Computed density of states near the Fermi level, mean nearest-neighbour distance and work function of some films that contain silicon

The table below lists the density of states near the Fermi level, mean nearest-neighbour distance and work function of 8 films that contain silicon, as calculated with PBEsol in GPAW 26.7.0.

| crystal | crystal structure | film | DOS within 0.2 eV of the Fermi level (states/eV per atom) | mean nearest-neighbour distance (Å) | work function (eV) |
|---|---|---|---|---|---|
| Nb2W3Si10(110) | – | 11 Å, Nb at the surface | 0.4 | 2.5800 | 3.763 |
| WMoSi4(110) | Cmme | 5.9 Å | 0.5 | 2.4257 | 4.889 |
| WSiGe(100) | – | 8 Å, Ge at the surface | 0.5 | 2.5789 | 4.913 |
| CoSi2(110) | fluorite | 9.4 Å | 0.6 | 2.2925 | 4.965 |
| TaSiGe(001) | – | 8 Å, Ge at the surface | 0.6 | 2.6497 | 4.111 |
| Sr5Si8Ge2(001) | – | 8 Å, Ge at the surface | 0.6 | 2.6517 | 3.626 |
| WMoSi2As2(100) | – | 8 Å, As at the surface | 0.7 | 2.6133 | 4.788 |
| CeCu2Si2(100) | I4/mmm | 4.0 Å | 3.0 | 2.4674 | 3.912 |

The highest density of states near the Fermi level in the table belongs to CeCu2Si2(100), at 3.0 states/eV per atom, and the lowest to Nb2W3Si10(110), at 0.4 states/eV per atom. Knowing the mean nearest-neighbour distance of a crystal in this table tells us little about its density of states near the Fermi level.